## Table of density of states near the Fermi level and work function for films that contain germanium

The following table covers 17 films that contain germanium and gives their density of states near the Fermi level and work function as calculated with r2SCAN+rVV10 in VASP. The structures are relaxed with PBEsol first and then used as they are.

| crystal | crystal structure | film | DOS within 0.2 eV of the Fermi level (states/eV per atom) | work function (eV) |
|---|---|---|---|---|
| HfTiGe2(010) | Amm2 | 3.8 Å | 0.99 | 4.225 |
| TiSiGe(001) | C2/c | 6.5 Å | 0.89 | 4.046 |
| YCo2Ge2(100) | I4/mmm | 3.9 Å | 0.85 | 4.358 |
| NbGe2(0001) | P6_222 | 9.0 Å | 0.79 | 4.293 |
| Ta3Si5Ge(001) | – | 13 Å, Si at the surface | 0.60 | 4.281 |
| LaNi2Ge2(100) | I4/mmm | 8.3 Å | 0.59 | 3.990 |
| TaGe2(0001) | P6_222 | 4.5 Å | 0.52 | 4.294 |
| NbWSi2Ge2(010) | Cm | 6.6 Å | 0.50 | 4.631 |
| La5Al3In2Ge5(110) | – | 8 Å, In at the surface | 0.48 | 3.721 |
| VPt4Si2Ge(001) | – | 7 Å, V at the surface | 0.47 | 4.700 |
| ZrTiSi2Ge2(110) | F222 | 6.5 Å | 0.46 | 4.386 |
| GeSn(100) | C2/m | 16.1 Å | 0.41 | 4.469 |
| Pt4Si2GePb(001) | – | 7 Å, Pb at the surface | 0.36 | 4.436 |
| Pt4Si2GeSn(001) | – | 7 Å, Sn at the surface | 0.33 | 4.781 |
| Pd2SiGe(100) | P2_1 | 4.9 Å | 0.30 | 4.578 |
| CdGeTe2(100) | – | 12 Å, Cd at the surface | 0.25 | 4.626 |
| Ge3C(10-10) | P6_3mc | 12.5 Å | 0.24 | 4.933 |

- The work function ranges from 3.721 eV for La5Al3In2Ge5(110) up to 4.933 eV for Ge3C(10-10).
- Crystals with a larger work function mostly have a lower density of states near the Fermi level.
- YCo2Ge2(100) and La5Al3In2Ge5(110) go the other way. YCo2Ge2(100) has the larger work function, 4.358 eV against 3.721 eV, and still its density of states near the Fermi level is higher, 0.85 states/eV per atom against 0.48 states/eV per atom.
- The mean work function is 4.639 eV over the 3 crystals that contain platinum and 4.345 eV over the others.
- The work function hardly separates YCo2Ge2(100) (4.358 eV) from ZrTiSi2Ge2(110) (4.386 eV), while the density of states near the Fermi level does: 0.85 states/eV per atom against 0.46 states/eV per atom.